For 7 films with (101) faces, the table reports the mean nearest-neighbour distance and surface energy, computed at the r2SCAN level in GPAW 26.7.0.

```
crystal	crystal structure	film	mean nearest-neighbour distance (Å)	surface energy (J/m²)
Na4SeS(101)	P4/mmm	7.7 Å	2.83	0.277
Hf2Ge(101)	I4/mcm	4.1 Å	2.78	2.071
TiAl(101)	P4/mmm	9.2 Å	2.77	1.859
TlSe(101)	I4/mcm	10.8 Å	2.75	0.364
Cu2HgI4(101)	I-42m	16.2 Å	2.62	0.111
BaRh2As2(101)	I4/mmm	11.5 Å	2.59	0.810
ZnGa2S4(101)	I-42m	4.7 Å	2.20	0.636
```

The surface energy does not follow the mean nearest-neighbour distance in any evident way within this set. TiAl(101) and TlSe(101) differ little in the mean nearest-neighbour distance, at 2.77 Å and 2.75 Å, but their surface energy, 1.859 J/m² and 0.364 J/m², is distinctly different. Hf2Ge(101) shows the highest surface energy in the set, 2.071 J/m², while Cu2HgI4(101) shows the lowest, 0.111 J/m².